### Calculated volume per atom and density of crystals of two elements

The data cover 10 crystals of two elements. Their volume per atom and density were computed in MACE at the MACE-MPA-0 level. Unlike the other columns, the mean atomic mass is fixed by the formula.

| crystal | structure | volume per atom (Å³) | density (g/cm³) | mean atomic mass (u) |
|---|---|---|---|---|
| TiCu | WC type | 14.5 | 6.36 | 55.71 |
| Na2Te | Pnma | 29.7 | 3.23 | 57.86 |
| CrGe | P2_13 | 13.8 | 7.52 | 62.31 |
| La2O3 | C2/m | 16.8 | 6.45 | 65.16 |
| Ti2Pd | I4/mmm | 16.0 | 7.00 | 67.38 |
| HfS2 | P4_2/nmc | 20.6 | 6.53 | 80.87 |
| HgO | rock salt | 15.0 | 11.97 | 108.29 |
| Ga3Pt2 | P-3m1 | 16.7 | 11.90 | 119.87 |
| Ir3Ru7 | P3m1 | 14.0 | 15.22 | 128.42 |
| AgIr3 | Cu3Au type | 14.9 | 19.11 | 171.13 |

The density mostly rises with the mean atomic mass. Crystals with a higher mean atomic mass usually show a higher density. HfS2 and CrGe form an exception. The mean atomic mass of HfS2 is 80.87 u, against 62.31 u for CrGe. The density of HfS2 is 6.53 g/cm³, which is lower than the 7.52 g/cm³ of CrGe. The less dense crystal is HfS2, although its atoms are heavier than those of CrGe. The reason is the volume per atom. It is 20.6 Å³ for HfS2 and 13.8 Å³ for CrGe. The largest value of the density is 19.11 g/cm³, for AgIr3. The smallest is 3.23 g/cm³, for Na2Te.